This table collects the calculated formation energy, mean nearest-neighbour distance and density of 11 crystals of space group Immm. SevenNet 0.13.0 serves for all calculations, which use SevenNet-0.

```
crystal    formation energy (eV/atom)  mean nearest-neighbour distance (Å)  density (g/cm³)
Co2NiCu2                        0.077                               2.4537            8.970
Ag2PdO2                        -0.223                               2.1602            8.165
Hf3SnO8                        -3.091                               2.0937            8.515
AlW2N3                         -0.482                               2.0233           12.609
TiRu2GeO8                      -1.610                               1.9430            5.865
Ge3PbO8                        -1.373                               1.9365            6.986
Ba2SrCaO8                      -1.853                               1.8806            4.706
Ti3SiO8                        -2.919                               1.8645            4.166
Si3PbO8                        -1.984                               1.8222            6.006
Si3SnO8                        -2.284                               1.7997            4.993
Si3GeO8                        -2.377                               1.7885            4.678
```

With 2.4537 Å, Co2NiCu2 reaches the largest mean nearest-neighbour distance of the set. Si3GeO8 marks the other end with 1.7885 Å. The density and the mean nearest-neighbour distance follow a common trend: where the density is higher, the mean nearest-neighbour distance is usually larger too. AlW2N3 and Ag2PdO2 illustrate a departure: the density is 12.609 g/cm³ for AlW2N3 and 8.165 g/cm³ for Ag2PdO2, but the mean nearest-neighbour distance of AlW2N3 (2.0233 Å) is smaller than that of Ag2PdO2 (2.1602 Å). Another exception involves Ba2SrCaO8 and Si3PbO8. Here Si3PbO8 shows the higher density, 6.006 g/cm³ against 4.706 g/cm³, and nevertheless a smaller mean nearest-neighbour distance, 1.8222 Å against 1.8806 Å for Ba2SrCaO8. The series Si3GeO8 1.7885 Å, Si3SnO8 1.7997 Å, Si3PbO8 1.8222 Å differs in one element only, taken down a group, and shows a mean nearest-neighbour distance that rises throughout.